The table below lists maximum shift of a host atom and maximum gap near the Fermi level for 14 point defects in crystals that contain antimony. All values were calculated with r2SCAN+D3(BJ) in the unnamed plane-wave code.

\begin{tabular}{lrrrr}
\hline
crystal & crystal structure & defect & max. shift of a host atom (Å) & max. gap near the Fermi level (eV) \\
\hline
Mg3Sb2 & P-3m1 & Mg vacancy (6-fold site), cell of 44 atoms & 0.10 & 0.6 \\
Al4GaSbAs4 & R3m & Ga interstitial, cell of 41 atoms & 0.14 & 1.0 \\
BiSb3Te5Se & R3m & Sb-on-Te antisite (site 3 of 5), cell of 30 atoms & 0.18 & 0.5 \\
Bi2Sb2Te3Se3 & R3m & Sb vacancy (site 2 of 2), cell of 29 atoms & 0.19 & 0.6 \\
Bi3Sb3Te5Se4 & Cm & Bi-on-Te antisite (next to 1 Bi and 2 Sb), cell of 30 atoms & 0.29 & 0.3 \\
BiSb5Te6Se3 & Cm & Te vacancy (site 5 of 6), cell of 44 atoms & 0.40 & 0.4 \\
Sb2Se3 & Pnma & Sb vacancy (6-fold site), cell of 39 atoms & 0.41 & 0.9 \\
Bi2Sb4Te9 & Cm & Te vacancy (site 1 of 9), cell of 29 atoms & 0.44 & 0.5 \\
BiSb5Te9 & Cm & Te vacancy (site 4 of 9), cell of 29 atoms & 0.52 & 0.5 \\
BiSb3Te6 & Cm & Te vacancy (site 5 of 6), cell of 29 atoms & 0.59 & 0.5 \\
Sb6Te4Se4S & Cm & Se vacancy (3-fold site), cell of 29 atoms & 0.60 & 0.6 \\
Bi3SbTe6 & Pm & Bi vacancy (site 3 of 3), cell of 29 atoms & 0.65 & 0.4 \\
SbAsS3 & C2/m & S-on-As antisite, cell of 30 atoms & 0.79 & 0.6 \\
KBi2SbO6 & R3 & Bi vacancy (site 1 of 2), cell of 39 atoms & 0.98 & 1.9 \\
\hline
\end{tabular}

Sorting by maximum shift of a host atom doesn't bring the maximum gap near the Fermi level into any clear order. The Bi vacancy in KBi2SbO6 comes out with the largest maximum shift of a host atom, 0.98 Å. At the other end is the Mg vacancy in Mg3Sb2, with 0.10 Å.